Results for crystals that contain indium: effective hole mass, effective electron mass and minimum direct gap

Calculations with PBE in Quantum ESPRESSO 7.5 gave the effective hole mass, effective electron mass and minimum direct gap listed here for 13 crystals that contain indium. All structures had first been relaxed with PBEsol. The mean atomic mass was derived from the formula rather than computed.

| crystal | structure | mean atomic mass (u) | hole mass (mₑ) | electron mass (mₑ) | minimum direct gap (eV) |
|---|---|---|---|---|---|
| In2BN3 | P3m1 | 47.1 | 0.18 | 0.080 | 0.40 |
| Lu3InN4 | P4/mmm | 87.0 | 0.34 | 0.221 | 0.59 |
| KInS2 | R-3m | 54.5 | 0.69 | 0.222 | 2.24 |
| In2Ge2O7 | C2/m | 44.3 | 1.28 | 0.244 | 2.10 |
| Al2InN3 | Cmc2_1 | 35.1 | 0.62 | 0.249 | 2.27 |
| Y3Sc2InN6 | P2/m | 46.3 | 0.48 | 0.262 | 0.57 |
| AlInO3 | P6_3/mmc | 38.0 | 1.48 | 0.275 | 2.69 |
| Al2GaInO6 | P-3m1 | 33.5 | 1.52 | 0.286 | 2.88 |
| LuGa2InO6 | P-3m1 | 52.5 | 2.02 | 0.287 | 2.30 |
| In2Te5 | I4/m | 123.9 | 0.30 | 0.299 | 0.86 |
| ScGaInBN4 | P2/m | 37.0 | 0.75 | 0.336 | 1.71 |
| Al5In2P7 | R3m | 41.5 | 0.36 | 0.360 | 1.89 |
| ScAl2InO6 | R3 | 31.0 | 2.01 | 0.422 | 3.59 |

On the whole, the effective hole mass rose with the minimum direct gap, though not in every case. One exception was Al2InN3: its minimum direct gap was larger than that of In2Ge2O7 (2.27 eV against 2.10 eV), yet its effective hole mass was smaller (0.62 mₑ against 1.28 mₑ).

Al2GaInO6 and LuGa2InO6 likewise departed from the tendency. With 2.88 eV, Al2GaInO6 had a larger minimum direct gap than LuGa2InO6, which had 2.30 eV, but the effective hole mass of Al2GaInO6 (1.52 mₑ) was smaller than that of LuGa2InO6 (2.02 mₑ). For minimum direct gap, the extremes were ScAl2InO6 at 3.59 eV and In2BN3 at 0.40 eV.